Crystals of two elements, calculated Fermi velocity and density of states near the Fermi level

Below are Fermi velocity and density of states near the Fermi level of 6 crystals of two elements. All values come from v2-sregTM calculations in VASP. Structural relaxation preceded these calculations and was done with r2SCAN.

```
crystal,structure,mean Fermi velocity (×10⁵ m/s),DOS within 0.2 eV of the Fermi level (states/eV per atom)
YTe,rock salt,7.729,0.6
CoN,zinc blende,4.809,0.7
Nb3Cu,Cmmm,4.142,0.8
YS,rock salt,8.681,0.5
YSe,rock salt,8.305,0.5
YO,rock salt,8.439,0.4
```

Where the density of states near the Fermi level is higher, the Fermi velocity is mostly lower. An exception: the density of states near the Fermi level of YS is higher than that of YO (0.5 states/eV per atom against 0.4 states/eV per atom), whereas its Fermi velocity is higher (8.681 ×10⁵ m/s against 8.439 ×10⁵ m/s).